Crystals of space group C2: band gap and mean nearest-neighbour distance

Calculated values (LDA, VASP) of the band gap and mean nearest-neighbour distance are tabulated for 10 crystals of space group C2.

<table>
<tr><th>crystal</th><th>band gap (eV)</th><th>mean nearest-neighbour distance (Å)</th></tr>
<tr><td>LaScTa2O8</td><td>3.573</td><td>1.9648</td></tr>
<tr><td>Mg5Al3</td><td>0.000</td><td>2.9466</td></tr>
<tr><td>Ta2Nb2AsN3</td><td>0.000</td><td>2.2483</td></tr>
<tr><td>YScTa2O8</td><td>3.711</td><td>1.9489</td></tr>
<tr><td>Li2TaNbO6</td><td>3.631</td><td>1.9700</td></tr>
<tr><td>LaScNb2O8</td><td>3.216</td><td>1.9495</td></tr>
<tr><td>Al2Ag2TeSe3</td><td>0.990</td><td>2.4649</td></tr>
<tr><td>LuY2ScTa4O16</td><td>3.773</td><td>1.9519</td></tr>
<tr><td>GeO2</td><td>3.433</td><td>1.7600</td></tr>
<tr><td>W2MoSi4Ge2</td><td>0.000</td><td>2.5595</td></tr>
</table>

The mean nearest-neighbour distance and the band gap tend to move in opposite directions. Li2TaNbO6 and LaScNb2O8 run against this. Li2TaNbO6 has the larger mean nearest-neighbour distance (1.9700 Å against 1.9495 Å), but its band gap, 3.631 eV, is larger than the 3.216 eV of LaScNb2O8. A mean band gap of 3.556 eV is found for the 6 crystals that contain oxygen, against 0.247 eV for the rest.